Crystals of the NiAs type: c-axis Drude plasma energy, lattice parameter c, basal-plane product of resistivity and mean free path and elastic constant C11

I calculated the c-axis Drude plasma energy, lattice parameter c, basal-plane product of resistivity and mean free path and elastic constant C11 of 12 crystals of the NiAs type with PBEsol in VASP, and the table below lists the results.

```
crystal  c-axis Drude plasma energy (eV)  c (Å)  basal-plane product of resistivity and mean free path (×10⁻¹⁶ Ω m²)  C11 (GPa)
AlAg                                6.85  8.786                                                                  9.4      136.8
ScS                                 4.57  6.383                                                                 16.4      170.3
TiAs                                4.15  6.083                                                                 16.9      176.9
RhSn                                4.16  5.685                                                                  9.2      177.0
PdS                                 5.87  5.654                                                                 22.2      152.0
PdBi                                6.53  5.617                                                                  9.5      129.8
PtSb                                6.27  5.457                                                                 10.2      182.4
CoTe                                5.04  5.201                                                                 10.2      219.8
NiBi                                5.83  5.169                                                                  8.0      154.6
NiSe                                6.30  5.104                                                                 10.8      189.9
NiS                                 5.73  5.075                                                                 14.2      207.0
CoAs                                5.17  4.951                                                                  7.5      268.6
```

CoAs has the highest elastic constant C11 in the table, 268.6 GPa, and PdBi the lowest, 129.8 GPa. On the whole, the elastic constant C11 is lower where the lattice parameter c is larger. Compare ScS with PdBi: the first has the larger lattice parameter c (6.383 Å against 5.617 Å) and still the higher elastic constant C11 (170.3 GPa against 129.8 GPa). The lattice parameter c hardly differs between CoTe (5.201 Å) and NiBi (5.169 Å), while the elastic constant C11 does, 219.8 GPa against 154.6 GPa.